**Formation energy, lattice parameter a and minimum optical phonon frequency of crystals of space group R32 that contain sulfur**

The table below lists the formation energy, lattice parameter a and minimum optical phonon frequency of 11 crystals of space group R32 that contain sulfur, all calculated with MACE-MPA-0 in MACE.

\begin{tabular}{lrrr}
\hline
crystal & formation energy (eV/atom) & a (Å) & min. optical phonon at Γ (cm⁻¹) \\
\hline
RbLiNb2S6 & -0.84 & 6.6545 & -142.94 \\
KLiNb2S6 & -0.85 & 6.6157 & -143.13 \\
NaLiNb2S6 & -0.82 & 6.5498 & -141.72 \\
AlInS3 & -0.73 & 6.3775 & 79.90 \\
Sc2PbB2S7 & -0.86 & 6.2637 & -38.73 \\
AlGaS3 & -0.74 & 6.1541 & 75.61 \\
CsLiNb2S6 & -0.81 & 6.7019 & -153.09 \\
Ni3S2 & -0.36 & 5.6713 & 147.17 \\
SrGeS3 & -0.75 & 6.9623 & 30.22 \\
GaInS3 & -0.48 & 6.4407 & 57.51 \\
SrAl2B2S7 & -0.88 & 5.9925 & -97.26 \\
\hline
\end{tabular}

There is a tendency for a higher minimum optical phonon frequency to go with a higher formation energy. It is a tendency, not a strict rule. The tendency does not hold for Sc2PbB2S7 and CsLiNb2S6. Although Sc2PbB2S7 has a higher minimum optical phonon frequency (-38.73 cm⁻¹ against -153.09 cm⁻¹), its formation energy (-0.86 eV/atom) is lower than that of CsLiNb2S6 (-0.81 eV/atom). In the phonon table, a negative frequency is how an imaginary frequency is listed. An imaginary frequency means that the structure is not stable in this form. Keep in mind that calculations like these don't tell us whether all of these crystals can actually be made. Some of them exist only on paper.